## Crystals that contain gallium: net spin moment per atom, volume per atom and formation energy

The 8 crystals that contain gallium in the table below are compared by their net spin moment per atom, volume per atom and formation energy, which were computed with VASP at the PBE+U level. It should be said that the mean atomic mass does not come from the calculations but simply from the formula of each crystal.

| crystal | structure | mean atomic mass (u) | net moment per atom (μB) | volume per atom (Å³) | formation energy (eV/atom) |
|---|---|---|---|---|---|
| SrGd2Ga3Ag8 | C2/m | 105 | 1.1 | 21.3 | −0.298 |
| Gd2GaRu2 | Cmce | 117 | 2.8 | 20.7 | −0.392 |
| Gd4MgGa12 | Im-3m | 88 | 0.0 | 20.2 | −0.490 |
| Gd2Ga3Ru | P6_3/mmc | 104 | 2.4 | 19.4 | −0.590 |
| Li2Gd2Ga8Fe | I4/mmm | 72 | 1.0 | 18.1 | −0.323 |
| Ca2MnGaF9 | P2_1 | 29 | 0.4 | 13.9 | −3.498 |
| YGa4Fe3O12 | C2 | 36 | 0.2 | 12.5 | −2.111 |
| MnGaB3O7 | Cmme | 22 | 0.0 | 8.8 | −2.532 |

A mean net spin moment per atom of 1.5 μB is found for the 5 crystals that contain gadolinium, against 0.2 μB for all the others. There is a tendency in the table for a larger net spin moment per atom to go together with a higher mean atomic mass, even if not every crystal fits it. One exception can be seen when comparing Ca2MnGaF9 with Gd4MgGa12. Although Ca2MnGaF9 has the larger net spin moment per atom (0.4 μB against 0.0 μB), its mean atomic mass of 29 u is lower than that of Gd4MgGa12, which is 88 u. However, such calculations say nothing about whether all of these crystals can be made, and some exist only as theoretical structures.